## Minimum direct gaps for a set of crystals that contain phosphorus

This table lists the minimum direct gaps of 11 crystals that contain phosphorus, which I calculated with PBE in VASP 6.6.1. The geometries were relaxed with PBEsol in a separate step before I ran these calculations. The mean atomic mass is not a result of the calculations. It follows directly from each formula.

| crystal | structure | mean atomic mass (u) | minimum direct gap (eV) |
|---|---|---|---|
| AlTlAsP | P3m1 | 84 | 0.210 |
| Ga6SbAs3P2 | Cm | 69 | 0.288 |
| SrZnPF | P4/nmm | 51 | 0.889 |
| Ga3As2P | Imm2 | 65 | 0.909 |
| Ba5P4 | Pnma | 90 | 1.084 |
| AlGa4InAs2P4 | Cm | 58 | 1.260 |
| Al5InAs4P2 | Pmm2 | 51 | 1.387 |
| Cd2P3I | C2/c | 74 | 1.552 |
| CdPO3 | R3 | 38 | 1.649 |
| AlGa3P4 | R3m | 45 | 1.789 |
| GaPO4 | C222_1 | 27 | 4.608 |

The minimum direct gap and the mean atomic mass tend to run against each other: where the minimum direct gap is larger, the mean atomic mass is mostly lower. This does not hold for Cd2P3I and SrZnPF: Cd2P3I has the larger minimum direct gap of the two, 1.552 eV against 0.889 eV, and still the higher mean atomic mass, 74 u against 51 u.

The minimum direct gap ranges from 0.210 eV for AlTlAsP up to 4.608 eV for GaPO4. The mean minimum direct gap comes to 0.811 eV over the 5 crystals that contain arsenic, and to 1.928 eV over all others. These results do not establish that all of the crystals can be produced. Some of them have so far only been described on paper.